### Point defects in crystals that contain silver compared by maximum shift of a host atom, defect formation energy and outward shift of the neighbours

The maximum shift of a host atom, defect formation energy and outward shift of the neighbours shown here were calculated for 15 point defects in crystals that contain silver with UPET at the PET-OMat-S level.

| crystal | crystal structure | defect | max. shift of a host atom (Å) | defect formation energy (eV) | mean outward shift of neighbours (Å) |
|---|---|---|---|---|---|
| Ta2AgSb3 | P-4m2 | Sb vacancy (8-fold site), cell of 23 atoms | 0.4 | 2.238 | -0.154 |
| AgInTe2 | I-42d | Te-on-In antisite, cell of 32 atoms | 0.2 | 2.001 | 0.158 |
| InAgSe2 | I-42d | Ag-on-In antisite, cell of 32 atoms | 0.1 | 1.995 | -0.019 |
| K2AgBi | Cmcm | Ag-on-Bi antisite, cell of 32 atoms | 0.3 | 1.891 | -0.041 |
| AlCoAg | I4mm | Ag vacancy, cell of 26 atoms | 0.2 | 1.125 | -0.026 |
| Ag3BiTe4 | C2/m | Ag-on-Te antisite (next to 5 Ag and 1 Bi), cell of 24 atoms | 0.3 | 1.059 | -0.059 |
| Ni2Cu3AgSn2 | Pm | Sn vacancy (site 2 of 2), cell of 31 atoms | 2.5 | 1.006 | -0.269 |
| LiAlAg2 | Heusler | Ag vacancy, cell of 31 atoms | 0.1 | 0.928 | -0.076 |
| LiAg | P3m1 | Ag vacancy (site 2 of 2), cell of 35 atoms | 0.1 | 0.835 | -0.036 |
| LiTa2AgTe6 | C2/m | Te vacancy (next to 2 Ag, 3 Ta and 7 Te), cell of 29 atoms | 1.3 | 0.767 | -0.290 |
| AlGaAg2Te4 | I-4 | Ag vacancy (site 2 of 2), cell of 31 atoms | 0.2 | 0.412 | -0.173 |
| Al2CuAgO4 | P-6m2 | Ag vacancy, cell of 31 atoms | 0.1 | 0.393 | 0.027 |
| AgPt | R-3m | Pt-on-Ag antisite, cell of 32 atoms | 0.0 | 0.179 | -0.014 |
| AlAg3 | Cu3Au type | Al-on-Ag antisite, cell of 32 atoms | 0.1 | -0.090 | -0.026 |
| LiAg3O2 | Ibam | Li-on-Ag antisite (8-fold site), cell of 24 atoms | 0.2 | -2.153 | -0.226 |

Most crystals with a larger maximum shift of a host atom have a smaller outward shift of the neighbours, with some exceptions. The trend does not always hold. The Te-on-In antisite in AgInTe2 has a larger maximum shift of a host atom than the Ag vacancy in LiAlAg2 (0.2 Å against 0.1 Å), yet its outward shift of the neighbours is larger: 0.158 Å compared with -0.076 Å. The Te-on-In antisite in AgInTe2 and the Te vacancy in LiTa2AgTe6 mark the two ends of the range in outward shift of the neighbours, with 0.158 Å and -0.290 Å. Only neutral defects are considered, and the reference for exchanged atoms is the pure elements.